Below are 10 crystals of three elements. For each one the table gives the formation energy, minimum optical phonon frequency and volume per atom, as calculated with SevenNet-0+D3(BJ) in SevenNet 0.13.0.

| crystal | structure | formation energy (eV/atom) | min. optical phonon at Γ (cm⁻¹) | volume per atom (Å³) |
|---|---|---|---|---|
| LaScO3 | P3m1 | -3.4687 | 123.0 | 13.8 |
| YAlO3 | I4/mcm | -3.4198 | -153.9 | 10.1 |
| ScAlO3 | R3c | -3.3736 | 233.8 | 9.8 |
| MgB2F8 | P-3m1 | -3.0288 | 11.9 | 11.7 |
| Lu4P2O3 | P-6m2 | -2.5031 | -105.6 | 16.8 |
| Th2SN2 | I4/mmm | -2.0107 | 69.5 | 19.5 |
| MgPbO2 | P4mm | -1.6953 | 155.3 | 17.0 |
| ZrPtSe4 | P2/m | -0.8065 | -28.1 | 22.0 |
| NaVS3 | R3c | -0.7768 | 75.2 | 19.5 |
| Ga3InSe4 | Cm | -0.5492 | 36.1 | 26.0 |

Of all entries, ScAlO3 has the highest minimum optical phonon frequency at 233.8 cm⁻¹, and YAlO3 has the lowest minimum optical phonon frequency at -153.9 cm⁻¹. No clear pattern connects volume per atom with minimum optical phonon frequency across the table. Despite nearly matching volume per atom (16.8 Å³ for Lu4P2O3, 17.0 Å³ for MgPbO2), the two differ clearly in minimum optical phonon frequency, with -105.6 cm⁻¹ and 155.3 cm⁻¹. A quick reading guide for the phonon table: frequencies listed as negative are imaginary, and any imaginary frequency shows that the structure is unstable in this form.